For 11 crystals of three elements, the mean nearest-neighbour distance, formation energy and density of states near the Fermi level were computed with PBEsol. The program used was GPAW. The table summarises the results.

\begin{tabular}{lrrr}
\hline
crystal & mean nearest-neighbour distance (Å) & formation energy (eV/atom) & DOS within 0.2 eV of the Fermi level (states/eV per atom) \\
\hline
GaAg6Sn (Pmm2) & 2.8610 & -0.046 & 0.27 \\
Zr2SiGe (C2/m) & 2.7218 & -0.674 & 0.42 \\
HfVSi2 (Pmmm) & 2.6246 & -0.379 & 0.72 \\
In2Cu3Ge (Amm2) & 2.6221 & 0.142 & 0.35 \\
Hf3Bi2S3 (P-62m) & 2.6200 & -0.859 & 0.24 \\
GaNi3Hg2 (P4/mmm) & 2.5778 & -0.087 & 0.52 \\
TaW3Si5 (Cm) & 2.5425 & -0.329 & 0.38 \\
SiGe4Sn3 (P-43m) & 2.5200 & 0.051 & 0.03 \\
Zr2AlC (P6\_3/mmc) & 2.4648 & -0.725 & 0.33 \\
V2GeSn (R3m) & 2.4059 & 0.427 & 0.92 \\
Y2NiO4 (I4/mmm) & 2.0719 & -2.798 & 0.34 \\
\hline
\end{tabular}

The mean nearest-neighbour distance ranges from 2.0719 Å for Y2NiO4 to 2.8610 Å for GaAg6Sn. The mean nearest-neighbour distance does not follow the formation energy in any clear way here.